**Surface energy and minimum direct gap computed for a set of films with (100) faces that contain oxygen**

The surface energy and minimum direct gap given here for 15 films with (100) faces that contain oxygen are results of r2SCAN+rVV10 calculations run in the unnamed code.

```
crystal           crystal structure    film  surface energy (J/m²)  minimum direct gap (eV)
Ca2PtO4(100)                   Pbam  11.4 Å                    2.2                    0.758
InHO2(100)                   Pmn2_1   6.7 Å                    1.5                    2.310
HfTiO4(100)                    C2/m  10.3 Å                    1.3                    2.990
ZrTi3O8(100)                   Cmmm   9.9 Å                    1.2                    1.917
BeO(100)                   P4_2/mnm  11.5 Å                    1.2                    6.434
KLaTi2O6(100)                 I-42m   5.5 Å                    1.1                    3.575
WO3(100)                     P4/ncc   7.9 Å                    1.1                    2.456
KLaTiO4(100)                 P4/nmm   9.5 Å                    1.1                    3.021
ThHfSi2O8(100)                I-4m2   6.9 Å                    1.1                    4.707
ZrTiO4(100)                    Pmma   5.8 Å                    1.1                    3.031
Sr2Ca2BiSbO(100)               I4mm   9.5 Å                    1.0                    0.176
BaSrCa2Sb2O(100)               I4mm   4.8 Å                    0.9                    0.878
Sr3SiO(100)                    Pnma  14.1 Å                    0.8                    0.192
CdSO4(100)                   Pmn2_1  13.0 Å                    0.6                    4.092
Bi2SO2(100)                    Pnnm   3.8 Å                    0.6                    2.011
```

Within this table, the surface energy cannot be read from the minimum direct gap.